Calculations with vdW-DF-cx in SIESTA provide the degree of spin polarisation near the Fermi level and density of states near the Fermi level of 10 crystals of space group P4/mmm, which are set out in the table below. The crystal structures used in these calculations had previously been relaxed with PBE. Whereas the other quantities were calculated, the mean atomic mass is obtained directly from the formula of each crystal. These results say nothing about whether each crystal can be made in practice, and some of the structures considered are purely hypothetical.

```json
[
  {"crystal": "KLaRu2Se6", "mean atomic mass (u)": 85.40, "degree of spin polarisation (%)": 3, "DOS within 0.2 eV of the Fermi level (states/eV per atom)": 1.1},
  {"crystal": "La2VFeO6", "mean atomic mass (u)": 48.06, "degree of spin polarisation (%)": 9, "DOS within 0.2 eV of the Fermi level (states/eV per atom)": 0.4},
  {"crystal": "La2VRuO6", "mean atomic mass (u)": 52.58, "degree of spin polarisation (%)": 59, "DOS within 0.2 eV of the Fermi level (states/eV per atom)": 0.5},
  {"crystal": "La2VCrO6", "mean atomic mass (u)": 47.68, "degree of spin polarisation (%)": 41, "DOS within 0.2 eV of the Fermi level (states/eV per atom)": 0.4},
  {"crystal": "Ba2TaFeO6", "mean atomic mass (u)": 60.74, "degree of spin polarisation (%)": 57, "DOS within 0.2 eV of the Fermi level (states/eV per atom)": 0.2},
  {"crystal": "La2FeCoO6", "mean atomic mass (u)": 48.86, "degree of spin polarisation (%)": 68, "DOS within 0.2 eV of the Fermi level (states/eV per atom)": 0.6},
  {"crystal": "La2VMnO6", "mean atomic mass (u)": 47.97, "degree of spin polarisation (%)": 24, "DOS within 0.2 eV of the Fermi level (states/eV per atom)": 0.4},
  {"crystal": "La2CrFeO6", "mean atomic mass (u)": 48.17, "degree of spin polarisation (%)": 7, "DOS within 0.2 eV of the Fermi level (states/eV per atom)": 0.4},
  {"crystal": "La2MnFeO6", "mean atomic mass (u)": 48.46, "degree of spin polarisation (%)": 43, "DOS within 0.2 eV of the Fermi level (states/eV per atom)": 0.3},
  {"crystal": "K2IrMoO6", "mean atomic mass (u)": 46.24, "degree of spin polarisation (%)": 10, "DOS within 0.2 eV of the Fermi level (states/eV per atom)": 0.4}
]
```

Of all the crystals listed, La2FeCoO6 shows the highest degree of spin polarisation near the Fermi level (68 %), while the lowest degree of spin polarisation near the Fermi level belongs to KLaRu2Se6 (3 %). The degree of spin polarisation near the Fermi level offers little guidance as to the mean atomic mass here, since the two show no clear connection across the table.